The table lists the density of states near the Fermi level and degree of spin polarisation near the Fermi level of 6 crystals that contain hydrogen, calculated with PBE in SIESTA 5.4.2. The mean atomic mass follows from the formula alone and does not come from the calculations.

| crystal | mean atomic mass (u) | DOS within 0.2 eV of the Fermi level (states/eV per atom) | degree of spin polarisation (%) |
|---|---|---|---|
| RuH3 (R-3c) | 26.0 | 0.541 | 3.3 |
| Zr2VCoH6 (Amm2) | 29.8 | 0.423 | 16.7 |
| FeCu2H6 (Fm-3m) | 21.0 | 0.473 | 67.8 |
| FeCuH4 (Cmmm) | 20.6 | 0.459 | 72.7 |
| LiFeH4 (Cmmm) | 11.1 | 0.450 | 87.2 |
| TiInH2O4 (Pm) | 28.6 | 0.377 | 92.5 |

The density of states near the Fermi level ranges from 0.377 states/eV per atom for TiInH2O4 to 0.541 states/eV per atom for RuH3. On the whole, the crystals whose density of states near the Fermi level is higher are those whose degree of spin polarisation near the Fermi level is lower. One counterexample is FeCuH4, whose density of states near the Fermi level of 0.459 states/eV per atom is higher than that of Zr2VCoH6 (0.423 states/eV per atom), although its degree of spin polarisation near the Fermi level, 72.7 %, is higher than the 16.7 % of Zr2VCoH6.